Crystals that contain gallium compared by mean nearest-neighbour distance and longitudinal speed of sound

The table lists the mean nearest-neighbour distance and longitudinal speed of sound of 9 crystals that contain gallium, all calculated with PET-OMAD-S in UPET.

```
crystal        structure  mean nearest-neighbour distance (Å)  longitudinal speed of sound (km/s)
GaAuTe2             R-3m                                2.863                                 3.5
Ga3In2AuAs6         P3m1                                2.490                                 3.8
GaIn3As2P2            Pm                                2.490                                 4.4
Ga4In2SbAs3P2         P1                                2.433                                 4.5
Ga3SbP2             P3m1                                2.395                                 4.9
Ga7As3N4             R3m                                2.060                                 5.2
Ga2InP3             P3m1                                2.383                                 5.2
Al3Ga2BAs6          P3m1                                2.356                                 5.3
Y6AlGaN8            C2/m                                2.312                                 6.9
```

Y6AlGaN8 has the highest longitudinal speed of sound in the table, 6.9 km/s, while GaAuTe2 has the lowest, 3.5 km/s. Crystals with a higher longitudinal speed of sound tend to have a smaller mean nearest-neighbour distance, though not in every case. Compare Al3Ga2BAs6 and Ga7As3N4. The longitudinal speed of sound of Al3Ga2BAs6 is higher (5.3 km/s against 5.2 km/s), but its mean nearest-neighbour distance is larger (2.356 Å against 2.060 Å).